This table holds calculated ionisation energy, electron affinity, surface energy and minimum direct gap for 9 films with (100) faces. The method was r2SCAN, and the unnamed program.

<table>
<tr><th>crystal</th><th>crystal structure</th><th>film</th><th>ionisation energy (eV)</th><th>electron affinity (eV)</th><th>surface energy (J/m²)</th><th>minimum direct gap (eV)</th></tr>
<tr><td>Al2CuAgTe4(100)</td><td>I-42m</td><td>15.2 Å</td><td>5.3</td><td>4.397</td><td>0.8</td><td>0.91</td></tr>
<tr><td>AlGa2In3P6(100)</td><td>C2</td><td>6.0 Å</td><td>5.7</td><td>4.663</td><td>0.8</td><td>1.03</td></tr>
<tr><td>Zn4TeSe2S(100)</td><td>I-42m</td><td>14.2 Å</td><td>4.8</td><td>3.768</td><td>0.9</td><td>1.17</td></tr>
<tr><td>In3SbAsP(100)</td><td>Imm2</td><td>4.4 Å</td><td>5.0</td><td>3.686</td><td>0.4</td><td>1.27</td></tr>
<tr><td>VSbO4(100)</td><td>I-4m2</td><td>3.9 Å</td><td>7.0</td><td>4.356</td><td>0.0</td><td>2.69</td></tr>
<tr><td>Ba2ZrO4(100)</td><td>I4/mmm</td><td>10.4 Å</td><td>3.9</td><td>0.771</td><td>1.0</td><td>3.30</td></tr>
<tr><td>BiVO4(100)</td><td>I4_1/amd</td><td>7.3 Å</td><td>7.7</td><td>4.243</td><td>0.3</td><td>3.44</td></tr>
<tr><td>Sr2ZrTiO6(100)</td><td>I4/m</td><td>5.6 Å</td><td>5.6</td><td>1.591</td><td>1.1</td><td>4.06</td></tr>
<tr><td>ZrTiO4(100)</td><td>Pmn2_1</td><td>7.8 Å</td><td>7.6</td><td>3.330</td><td>0.5</td><td>4.31</td></tr>
</table>

The data indicate that a smaller minimum direct gap is usually found alongside a larger electron affinity. Compared with Zn4TeSe2S(100), VSbO4(100) has a larger electron affinity, 4.356 eV against 3.768 eV. Its minimum direct gap, however, is larger: 2.69 eV against 1.17 eV. Al2CuAgTe4(100) and VSbO4(100) have nearly the same electron affinity (4.397 eV and 4.356 eV) but clearly different values of minimum direct gap (0.91 eV and 2.69 eV).